Here you will find 16 films with (11-20) faces together with their ionisation energy and mean nearest-neighbour distance. Every value comes from an r2SCAN calculation run in the unnamed plane-wave code.

| crystal | crystal structure | film | ionisation energy (eV) | mean nearest-neighbour distance (Å) |
|---|---|---|---|---|
| SrBi2O6(11-20) | P-31m | 11.1 Å | 7.3 | 2.1127 |
| YAlO3(11-20) | R-3c | 5.3 Å | 6.6 | 1.9102 |
| MgCdSeS(11-20) | P3m1 | 8.3 Å | 6.5 | 2.4598 |
| CsIBr2(11-20) | R-3m | 6.4 Å | 6.4 | 2.9688 |
| Zn2Cd2SeS3(11-20) | R3m | 6.0 Å | 6.1 | 2.3742 |
| La2MgMnO6(11-20) | R-3 | 5.5 Å | 5.8 | 1.9567 |
| MgHgTe2(11-20) | R3m | 9.2 Å | 5.6 | 2.7619 |
| Ga2PN(11-20) | P3m1 | 5.3 Å | 5.6 | 2.0000 |
| Zn4HgTe2Se3(11-20) | R3m | 8.3 Å | 5.6 | 2.4872 |
| Al2PN(11-20) | P3m1 | 7.0 Å | 5.5 | 1.9560 |
| Hg5Te2S3(11-20) | R3m | 8.8 Å | 5.5 | 2.5373 |
| ZnGeN2(11-20) | R3m | 9.7 Å | 5.4 | 1.8437 |
| ScTlS2(11-20) | P6_3/mmc | 7.5 Å | 5.0 | 2.6106 |
| Si2GeC(11-20) | P3m1 | 8.5 Å | 4.6 | 1.9989 |
| Mg3N2(11-20) | R-3c | 8.1 Å | 3.0 | 2.0382 |
| Cs4CdAsP(11-20) | R3m | 15.5 Å | 2.4 | 3.0827 |

Knowing the ionisation energy of a crystal here tells you little about its mean nearest-neighbour distance.